# Crystals of space group I-42d with their computed c-axis lattice thermal conductivity at 300 K and lattice parameter a

For 13 crystals of space group I-42d, the table gives the c-axis lattice thermal conductivity at 300 K and lattice parameter a. These are calculated values, obtained with PET-OMat-S+D3(BJ) in UPET.

| crystal | c-axis lattice thermal conductivity at 300 K (W/(m K)) | a (Å) |
|---|---|---|
| LiPN2 | 48.80 | 4.51 |
| ZnSnN2 | 48.07 | 4.77 |
| CuPN2 | 17.17 | 4.46 |
| ZnSnAs2 | 14.17 | 5.85 |
| NaPN2 | 12.34 | 4.95 |
| Zn2TeSe | 9.68 | 5.88 |
| ZnSnSb2 | 8.93 | 6.28 |
| CuInS2 | 8.89 | 5.50 |
| Mg2TeSe | 6.56 | 6.17 |
| CdSnAs2 | 5.55 | 6.15 |
| CdSiAs2 | 5.21 | 5.91 |
| Cd2TeSe | 3.92 | 6.33 |
| CdPbAs2 | 3.49 | 6.19 |

Looking down the table, you will see that a smaller lattice parameter a mostly comes with a higher c-axis lattice thermal conductivity at 300 K, although not in every case. There are exceptions, ZnSnSb2 among them. Its c-axis lattice thermal conductivity at 300 K (8.93 W/(m K)) is higher than that of CdSiAs2 (5.21 W/(m K)), while its lattice parameter a (6.28 Å) is larger than that of CdSiAs2 (5.91 Å). The 4 crystals that contain nitrogen have a mean c-axis lattice thermal conductivity at 300 K of 31.59 W/(m K). The others average 7.38 W/(m K). The highest c-axis lattice thermal conductivity at 300 K in the table belongs to LiPN2, at 48.80 W/(m K). At the other end, CdPbAs2 has the lowest c-axis lattice thermal conductivity at 300 K, at 3.49 W/(m K).